Each row is one of 19 crystals that contain vanadium. The columns hold the density of states near the Fermi level and density. We calculated them in GPAW with r2SCAN.

| crystal | structure | DOS within 0.2 eV of the Fermi level (states/eV per atom) | density (g/cm³) |
|---|---|---|---|
| VIr | P4/mmm | 1.05 | 14.684 |
| Ta3VC4 | Pm-3m | 0.44 | 12.439 |
| Ta2VC3 | P-3m1 | 0.40 | 11.867 |
| TaVN2 | P-6m2 | 0.06 | 11.047 |
| VWB2 | Amm2 | 0.42 | 10.976 |
| TaVNi6 | Pmm2 | 0.72 | 10.530 |
| TaVC2 | R-3m | 0.40 | 10.494 |
| VMoN2 | P3m1 | 0.41 | 7.791 |
| VZn3 | Cu3Au type | 0.47 | 7.532 |
| VGe2Sb | R3m | 0.76 | 6.600 |
| ZrV2 | cubic Laves | 2.11 | 6.433 |
| VN | NiAs type | 0.51 | 6.227 |
| VMoP2 | P3m1 | 0.53 | 6.213 |
| Ba2VAsN4 | P4mm | 0.18 | 5.918 |
| ZrNbV2Si4 | Pmm2 | 0.61 | 5.440 |
| V4CN3 | P3m1 | 0.70 | 4.935 |
| VAl | P4/mmm | 0.63 | 4.562 |
| TiVSi4 | F222 | 0.31 | 4.396 |
| VO2F | P4/mmm | 0.25 | 3.383 |

The density of states near the Fermi level and the density do not follow each other in any clear way in this set. Of all crystals here, VIr has the highest density: 14.684 g/cm³. VO2F has the lowest density: 3.383 g/cm³. The mean density is 11.275 g/cm³ for the 5 crystals that contain tantalum. It is 6.792 g/cm³ for all the others.